Results for sheets that contain gallium: band gap and layer spacing

The band gap and layer spacing in this table rest on calculations with LDA in CP2K 2026.2 and cover 16 sheets that contain gallium.

```
crystal,form,band gap (eV),layer spacing (Å)
GaS,2 layers,1.94,7.542
Ga4Se3S,2 layers,1.59,7.819
Ga3Te2Se,2 layers,1.26,7.296
GaInSe2,"turned 180°, Se over Se",1.21,8.823
GaInS2,3 layers,1.01,7.748
GaGeTe,2 layers,0.66,11.522
GaTe,3 layers,0.49,8.341
GaSbSe2S,"turned 180°, Se over S",0.40,9.743
Ga2TeSe,4 layers,0.38,8.020
CrGaS2Br2,2 layers,0.26,7.844
GaSbTe3,2 layers,0.00,9.747
GaTlGe2Te2,2 layers,0.00,11.795
GaCuI4,3 layers,0.00,6.608
GaSb3Te2Se4,2 layers,0.00,9.338
GaB3AsN3,2 layers,0.00,6.648
GaTlSeS,4 layers,0.00,7.917
```

The table reveals no clear link between the band gap and the layer spacing.